## A table of electron affinity and minimum direct gap for films with (100) faces

We calculated the electron affinity and minimum direct gap of 9 films with (100) faces with HSE06 in VASP and list the results below.

```
crystal         crystal structure    film  electron affinity (eV)  minimum direct gap (eV)
SiO2(100)                  rutile   8.4 Å                   3.199                     6.83
Ta2ZnO6(100)             P4_2/mnm   4.7 Å                   3.654                     5.09
Ba2Cu2O3(100)                C2/m  12.9 Å                   1.209                     3.50
Ca2SnO4(100)                 Pbam  14.3 Å                   3.500                     3.12
Zn3Hg2Se5(100)               Imm2   4.1 Å                   3.529                     2.67
Ag2SiSe3(100)              Cmc2_1  12.0 Å                   3.877                     2.20
SrB2C2(100)                I4/mcm  10.8 Å                   3.014                     2.18
SrS3(100)                    Aea2  10.1 Å                   2.946                     2.13
Sr2MgSb2(100)              Cmc2_1   7.1 Å                   3.263                     0.74
```

No consistent trend links the minimum direct gap to the electron affinity here.